Listed below are 12 films with (110) faces that contain oxygen together with their ionisation energy, mean nearest-neighbour distance and band gap, as calculated with LDA using Quantum ESPRESSO 7.5.

```json
[
  {"crystal": "In2Si2O7(110)", "crystal structure": "C2/m", "film": "10.3 Å", "ionisation energy (eV)": 7.61, "mean nearest-neighbour distance (Å)": 1.71, "band gap (eV)": 2.450},
  {"crystal": "MgO(110)", "crystal structure": "rock salt", "film": "8.8 Å", "ionisation energy (eV)": 4.95, "mean nearest-neighbour distance (Å)": 2.01, "band gap (eV)": 2.164},
  {"crystal": "Ta2O5(110)", "crystal structure": "Cmmm", "film": "11.0 Å", "ionisation energy (eV)": 6.82, "mean nearest-neighbour distance (Å)": 1.90, "band gap (eV)": 2.402},
  {"crystal": "HfSiO4(110)", "crystal structure": "I4_1/amd", "film": "4.6 Å", "ionisation energy (eV)": 8.12, "mean nearest-neighbour distance (Å)": 1.71, "band gap (eV)": 4.014},
  {"crystal": "Cu3AgO2(110)", "crystal structure": "Cmce", "film": "8.7 Å", "ionisation energy (eV)": 5.81, "mean nearest-neighbour distance (Å)": 1.88, "band gap (eV)": 0.263},
  {"crystal": "CsKO(110)", "crystal structure": "half-Heusler", "film": "7.0 Å", "ionisation energy (eV)": 2.58, "mean nearest-neighbour distance (Å)": 2.68, "band gap (eV)": 0.947},
  {"crystal": "NbBO4(110)", "crystal structure": "I4_1/amd", "film": "8.7 Å", "ionisation energy (eV)": 8.17, "mean nearest-neighbour distance (Å)": 1.56, "band gap (eV)": 2.775},
  {"crystal": "Si4SeO7(110)", "crystal structure": "–", "film": "12 Å, Se at the surface", "ionisation energy (eV)": 6.76, "mean nearest-neighbour distance (Å)": 1.65, "band gap (eV)": 2.439},
  {"crystal": "Si4SO7(110)", "crystal structure": "–", "film": "12 Å, S at the surface", "ionisation energy (eV)": 7.23, "mean nearest-neighbour distance (Å)": 1.63, "band gap (eV)": 2.963},
  {"crystal": "TiO2(110)", "crystal structure": "P4_2/mnm", "film": "9.7 Å", "ionisation energy (eV)": 7.74, "mean nearest-neighbour distance (Å)": 1.87, "band gap (eV)": 1.447},
  {"crystal": "SiO2(110)", "crystal structure": "rutile", "film": "14.7 Å", "ionisation energy (eV)": 8.15, "mean nearest-neighbour distance (Å)": 1.73, "band gap (eV)": 3.965},
  {"crystal": "Mg3Cd2O5(110)", "crystal structure": "–", "film": "8 Å, Cd at the surface", "ionisation energy (eV)": 5.66, "mean nearest-neighbour distance (Å)": 1.96, "band gap (eV)": 0.886}
]
```

In general, a higher ionisation energy goes with a smaller mean nearest-neighbour distance, although the trend is not strict. The comparison of TiO2(110) with Si4SeO7(110) departs from the trend: the ionisation energy is 7.74 eV for TiO2(110) and 6.76 eV for Si4SeO7(110), but the mean nearest-neighbour distance is 1.87 Å and 1.65 Å, so TiO2(110) has the larger value.